Crystals of space group P-4m2: mean nearest-neighbour distance, effective hole mass and effective electron mass

The table lists mean nearest-neighbour distance, effective hole mass and effective electron mass for 9 crystals of space group P-4m2, calculated with r2SCAN in the unnamed plane-wave code.

| crystal | mean nearest-neighbour distance (Å) | hole mass (mₑ) | electron mass (mₑ) |
|---|---|---|---|
| Al2GaInSb4 | 2.69 | 0.1 | 0.13 |
| Ga3CuP2S2 | 2.32 | 0.4 | 0.17 |
| MgZn2PbTe4 | 2.75 | 0.7 | 0.26 |
| CaZnO2 | 2.07 | 3.4 | 0.29 |
| Cd2TeSe | 2.72 | 0.2 | 0.09 |
| GaInAsP | 2.47 | 0.1 | 0.06 |
| Al3AgP2Te2 | 2.50 | 0.6 | 0.41 |
| Zr4Hf2Ni3Pt3Ge6 | 2.59 | 0.5 | 0.62 |
| LiAl3As2Se2 | 2.45 | 0.5 | 0.36 |

Sorting the entries by mean nearest-neighbour distance does not bring the effective hole mass into any clear order. The largest mean nearest-neighbour distance in the table belongs to MgZn2PbTe4 (2.75 Å), the smallest mean nearest-neighbour distance to CaZnO2 (2.07 Å).

The calculations say nothing about whether all of these crystals can be prepared. Some are purely hypothetical.